For 18 crystals of space group P3m1 that contain selenium, the formation energy, band gap and density were calculated with PBE using VASP, and the results are collected below. The mean atomic mass needs no calculation, since the formula alone fixes it. As a rule, PBE gives band gaps that are somewhat smaller than the measured ones.

```
crystal	mean atomic mass (u)	formation energy (eV/atom)	band gap (eV)	density (g/cm³)
Cd2HgTe2Se	126.60	-0.3872	0.00	6.1
CdPbSe2	119.39	-0.4837	1.00	5.7
Ti2WMoSe2S2	74.70	-0.5860	0.00	7.9
Sr3GeSe	82.89	-0.8620	0.25	3.8
Mg2Cd2HgSe5	86.89	-0.7843	0.29	5.0
Mn2Cd2Te3Se	99.56	-0.2057	0.00	6.5
Mn2Zn2Te3Se	87.80	-0.1655	0.00	6.3
Zn8TeSe3S4	63.49	-0.6914	0.17	4.7
Hg8Te3SeS4	137.17	-0.1103	0.00	7.3
Mg2Cd2TeSe3	79.74	-0.8441	0.92	4.4
Mn2Hg2Te3Se	121.60	-0.2102	0.00	7.0
Mg8Te3Se4S	57.82	-1.1066	1.53	3.3
MgZnTeSe	74.06	-0.7356	0.47	4.3
Zn3Sn5SeS7	68.32	-0.4446	0.18	3.8
Mn3CdSe4	74.14	-0.4334	0.26	4.6
Ni2Pd2Te2SeS	87.06	-0.2110	0.00	7.9
AgBiSe2	118.70	-0.1631	1.08	6.1
HgPbSeS	129.71	-0.2656	0.22	6.4
```

As a rule, the density goes down as the band gap goes up, though not in every case. It does not hold for AgBiSe2 and Zn3Sn5SeS7. Here the crystal with the larger band gap, AgBiSe2 (1.08 eV against 0.18 eV), is also the one whose density is higher (6.1 g/cm³ against 3.8 g/cm³).